The table summarizes LDA results from CP2K 2026.2 for the net spin moments per atom of 10 crystals of space group C2/m. Before these calculations, all structures were relaxed with PBE. Note on the columns: the mean atomic mass is derived from the formula, not from the calculations.

| crystal | mean atomic mass (u) | net moment per atom (μB) |
|---|---|---|
| Mn5CdSe6 | 71.74 | 1.97 |
| Mn5CdS6 | 48.29 | 1.93 |
| Mn5CdTe6 | 96.06 | 1.73 |
| Cr3Se4 | 67.41 | 1.42 |
| KCrF3 | 29.62 | 0.80 |
| V6O13 | 27.03 | 0.20 |
| MnZnTe2 | 93.88 | 0.00 |
| CrGa4 | 66.18 | 0.00 |
| MnCdS2 | 57.87 | 0.00 |
| MnCdTe2 | 105.64 | 0.00 |

Moving one element down its group does not shift the net spin moment per atom the same way at every step, as the series Mn5CdS6 1.93 μB, Mn5CdSe6 1.97 μB, Mn5CdTe6 1.73 μB shows. No obvious connection between the mean atomic mass and the net spin moment per atom emerges from these values. The mean atomic mass of Cr3Se4, 67.41 u, is close to that of CrGa4, 66.18 u. Their net spin moment per atom values, however, are clearly apart (1.42 μB for Cr3Se4 and 0.00 μB for CrGa4).